Calculations with LDA in PySCF 2.15.1 gave the effective hole mass, band gap and effective electron mass of 12 crystals that contain oxygen. The table shows the results. All structures were first relaxed with PBEsol. The calculations here used those structures. The formula alone gives the mean atomic mass. No calculation is needed for it.

```
crystal            mean atomic mass (u)  hole mass (mₑ)  band gap (eV)  electron mass (mₑ)
Ca4S3O (Pm-3m)                       34           0.627           2.13                0.39
Ca4SO3 (Pm-3m)                       30           0.658           2.68                0.45
ZnO (rock salt)                      41           0.736           0.80                0.19
Ba2AlSbO6 (Fm-3m)                    52           0.888           1.23                0.22
Ca2AlSbO6 (Fm-3m)                    32           0.933           2.39                0.32
K3BrO (Pm-3m)                        43           1.048           0.73                0.32
K3IO (Pm-3m)                         52           1.096           1.00                0.30
TiSiO4 (Cmmm)                        23           1.826           0.92                0.80
GeO2 (P4_12_12)                      35           2.496           3.24                0.45
Li2NbBiO6 (R-3)                      41           2.583           1.33                0.71
La2LuYO6 (P3m1)                      64           3.568           3.42                1.30
LaTaO4 (P-4m2)                       64           3.666           2.23                0.79
```

In this table, the effective electron mass of La2LuYO6 is the largest, at 1.30 mₑ. That of ZnO is the smallest, at 0.19 mₑ. The effective electron mass tends to follow the effective hole mass. When the effective hole mass is larger, the effective electron mass is mostly larger. K3IO and Ca4SO3 go against this trend. K3IO has the larger effective hole mass of the two, 1.096 mₑ against 0.658 mₑ. Yet its effective electron mass is smaller: 0.30 mₑ against 0.45 mₑ. Ba2AlSbO6 likewise goes against the tendency when set beside Ca4S3O. Its effective hole mass of 0.888 mₑ exceeds the 0.627 mₑ of Ca4S3O. However, the effective electron mass of Ba2AlSbO6 is smaller: 0.22 mₑ, against 0.39 mₑ for Ca4S3O.

Band gaps from LDA are typically below the measured values. Whether every crystal here can be made is not shown by these calculations. Some have only been described on paper.